## Volume per atom and density of crystals that contain tin

The table below gives the volume per atom and density of 14 crystals that contain tin. I calculated all values with PBE+D3(BJ) in GPAW.

\begin{tabular}{lrrr}
\hline
crystal & structure & volume per atom (Å³) & density (g/cm³) \\
\hline
Mg4SiSnO8 & F-43m & 10.5 & 4.2 \\
MgSnO2 & I4mm & 17.0 & 4.3 \\
MgSnO2 & P4mm & 17.0 & 4.3 \\
Sn2CS2 & I4/mmm & 17.8 & 5.9 \\
Ti2MoSnS8 & P3m1 & 18.8 & 4.2 \\
WSnS4 & Pmma & 19.9 & 6.0 \\
NbWSn2S8 & Cm & 20.4 & 5.2 \\
Ge3SnSeS7 & P3m1 & 20.4 & 4.3 \\
GeSnSe4 & C2/m & 23.8 & 5.9 \\
Sn2TeSe2S & P3m1 & 25.6 & 6.0 \\
Pt2SnTe6 & P-3m1 & 25.8 & 9.1 \\
PtSnTe4 & P-3m1 & 26.9 & 8.5 \\
ZrSnTe2Se2 & P2/m & 28.4 & 6.1 \\
SnTe & R-3m & 31.9 & 6.4 \\
\hline
\end{tabular}

With a volume per atom of 25.6 Å³, Sn2TeSe2S is close to Pt2SnTe6 at 25.8 Å³. Their densities, 6.0 g/cm³ and 9.1 g/cm³, are clearly different. The table shows a general trend of higher densities in crystals with larger volumes per atom.

Compared with Sn2CS2, Ge3SnSeS7 has a larger volume per atom, 20.4 Å³ against 17.8 Å³. Its density, however, is lower: 4.3 g/cm³ for Ge3SnSeS7 and 5.9 g/cm³ for Sn2CS2. Another case I found runs against the trend as well. For Ti2MoSnS8 the volume per atom is 18.8 Å³ and for MgSnO2 (I4mm) it is 17.0 Å³, so Ti2MoSnS8 has the larger volume per atom. Even so, the density of Ti2MoSnS8, 4.2 g/cm³, is lower than that of MgSnO2 (I4mm), 4.3 g/cm³. Density can be written as mean atomic mass over volume per atom. Expressed in u and Å³, this ratio becomes a density in g/cm³ after multiplication by 1.6605.